**Tabulated band gaps for crystals of space group R3m that contain sulfur**

For 10 crystals of space group R3m that contain sulfur, the band gaps were calculated with SCAN in GPAW, and the results are collected in the following table. Relaxation of the crystal structures had been carried out with PBE+D3(BJ) before the present calculations were made. The column of mean atomic masses is derived from the formulae and does not depend on the calculations.

```
crystal  band gap (eV)  mean atomic mass (u)
TaS2              0.00                 81.69
NbS2              0.00                 52.34
Ta2Se3S           0.00                105.15
ReSeS             0.00                 99.08
In2SeS            0.75                 85.17
MoSeS             0.77                 68.99
MoS2              0.86                 53.36
WS2               1.05                 82.65
YBiSe2S           1.35                 97.58
GaBiCS            1.41                 80.69
```

The values of the mean atomic mass are scattered without apparent order when they are set against the band gap.